Calculated density, band gap and lattice parameter a for crystals of space group P3m1 that contain sulfur

Using SIESTA and PBE+D3(BJ), the density, band gap and lattice parameter a were calculated for 14 crystals of space group P3m1 that contain sulfur, as listed in the table below. Not every crystal here has necessarily been made. Calculations like these cannot tell which ones can be, and some exist only on paper.

| crystal | density (g/cm³) | band gap (eV) | a (Å) |
|---|---|---|---|
| Cd2TeS | 5.461 | 0.000 | 4.345 |
| Cd7HgTe2S6 | 5.514 | 0.000 | 4.238 |
| GeSeS | 4.804 | 0.000 | 3.546 |
| In2CS | 5.349 | 0.000 | 3.830 |
| In2SeS | 5.051 | 0.439 | 3.986 |
| MgZn3Te2S2 | 4.463 | 0.620 | 4.151 |
| Al4Te2SeS | 3.690 | 0.860 | 3.867 |
| Zn4S3O | 4.348 | 0.950 | 3.702 |
| Al2SeS | 2.965 | 1.294 | 3.649 |
| CdZnS2 | 4.471 | 1.570 | 3.971 |
| Zn3SeS2 | 4.484 | 1.690 | 3.894 |
| AlAgS2 | 4.545 | 1.791 | 3.493 |
| MgZn2CdS4 | 3.741 | 1.825 | 3.951 |
| MgCdSeS | 3.988 | 1.842 | 4.195 |

As a rule, the band gap goes down as the density goes up, though not in every case. AlAgS2 and Al4Te2SeS go against this: AlAgS2 has a density of 4.545 g/cm³ and Al4Te2SeS one of 3.690 g/cm³, but the band gap is 1.791 eV for AlAgS2 and 0.860 eV for Al4Te2SeS, so that of AlAgS2 is larger.